Films with (10-10) faces compared by density of states near the Fermi level and work function

Each of the 10 films with (10-10) faces in the table has its density of states near the Fermi level and work function listed, as calculated with r2SCAN in VASP. Before these calculations, the structures were relaxed with PBEsol.

| crystal | crystal structure | film | DOS within 0.2 eV of the Fermi level (states/eV per atom) | work function (eV) |
|---|---|---|---|---|
| Pd(10-10) | hcp | 14.1 Å | 1.95 | 5.2 |
| ZnNiTe2(10-10) | P-3m1 | 11.0 Å | 0.59 | 4.9 |
| Ru(10-10) | hcp | 18.6 Å | 1.00 | 4.8 |
| In3Ni2(10-10) | P-3m1 | 11.3 Å | 0.47 | 4.5 |
| HfRe2(10-10) | P6_3/mmc | 4.5 Å | 1.37 | 4.1 |
| V2WC3(10-10) | P-62c | 8.5 Å | 0.46 | 4.1 |
| Ti2CN(10-10) | R-3m | 4.3 Å | 0.51 | 4.0 |
| ZrRuP(10-10) | P-62m | 22.2 Å | 0.60 | 3.5 |
| Y(10-10) | hcp | 15.6 Å | 1.72 | 3.4 |
| Nb2C(10-10) | CdI2 type | 10.8 Å | 0.57 | 3.2 |

We see no clear relation between the density of states near the Fermi level and the work function here. Of all entries, Pd(10-10) has the largest work function (5.2 eV) and Nb2C(10-10) the smallest work function (3.2 eV).